Values of effective electron mass and volume per atom across crystals that contain rubidium

What follows are 10 crystals that contain rubidium with their effective electron mass and volume per atom. Every value comes from our own PBE calculations in VASP 6.6.1.

| crystal | electron mass (mₑ) | volume per atom (Å³) |
|---|---|---|
| RbLaMgMoO6 (F-43m) | 1.08 | 12.8 |
| Rb2SnF6 (P-3) | 0.70 | 18.2 |
| Rb4PdPtF12 (R-3m) | 5.00 | 18.9 |
| Rb3NaH4 (C2) | 0.52 | 24.2 |
| RbAuC2N2 (R-3) | 0.75 | 27.3 |
| Rb3NaLi4S4 (P-43m) | 0.35 | 27.3 |
| Cs3RbPd2Bi2As2 (Amm2) | 0.25 | 38.9 |
| CsRb3H2Br2 (I4/mmm) | 0.55 | 39.7 |
| CsRb3ICl3 (Pm-3m) | 0.41 | 43.6 |
| Rb2SnI4Br2 (Imm2) | 0.26 | 43.8 |

Of all the entries, Rb2SnI4Br2 has the largest volume per atom, at 43.8 Å³, and RbLaMgMoO6 has the smallest, at 12.8 Å³. On the whole, the effective electron mass goes down as the volume per atom goes up. Expect some exceptions. Take CsRb3H2Br2 (volume per atom 39.7 Å³, effective electron mass 0.55 mₑ) and Rb3NaLi4S4 (volume per atom 27.3 Å³, effective electron mass 0.35 mₑ). The first has the larger volume per atom, but its effective electron mass is larger, which goes against the trend. Split the table in two: the 3 crystals that contain caesium average 40.7 Å³ in volume per atom, and the rest average 24.6 Å³.